# Calculated density and band gap of crystals of space group P3m1 that contain selenium

Each row of the table below is one of 12 crystals of space group P3m1 that contain selenium. The columns give the density and band gap, which we calculated with PBE in GPAW 26.7.0.

| crystal | density (g/cm³) | band gap (eV) |
|---|---|---|
| MgCd3Se2S2 | 4.48 | 1.0 |
| Zn2Cd3HgSe6 | 5.70 | 0.2 |
| Mg4Te3Se | 3.58 | 2.0 |
| Sr3SnSe | 3.76 | 0.3 |
| ZrCdSeC | 5.29 | 0.9 |
| NiCuSe2 | 5.85 | 0.0 |
| Ba2SeO | 4.17 | 1.9 |
| HgPbSe2 | 6.64 | 0.4 |
| AuSn2SbSe5 | 6.74 | 0.0 |
| CoPd3Te2Se2 | 8.47 | 0.0 |
| Zn3Cd3Te4Se2 | 5.46 | 0.2 |
| AgSbSe2 | 5.21 | 0.6 |

Of all the crystals, CoPd3Te2Se2 had the highest density (8.47 g/cm³), while Mg4Te3Se had the lowest (3.58 g/cm³). Next we compared the density with the band gap. Crystals with a higher density mostly had a smaller band gap, though not in every case. Not all crystals followed this. Compared with Sr3SnSe, ZrCdSeC had a higher density, 5.29 g/cm³ against 3.76 g/cm³, and still a larger band gap, 0.9 eV against 0.3 eV. The tendency did not hold for HgPbSe2 and Zn3Cd3Te4Se2 either. Although HgPbSe2 had a higher density (6.64 g/cm³, compared with 5.46 g/cm³ for Zn3Cd3Te4Se2), its band gap (0.4 eV) was larger than that of Zn3Cd3Te4Se2 (0.2 eV).

Band gaps from PBE usually fall below the measured values.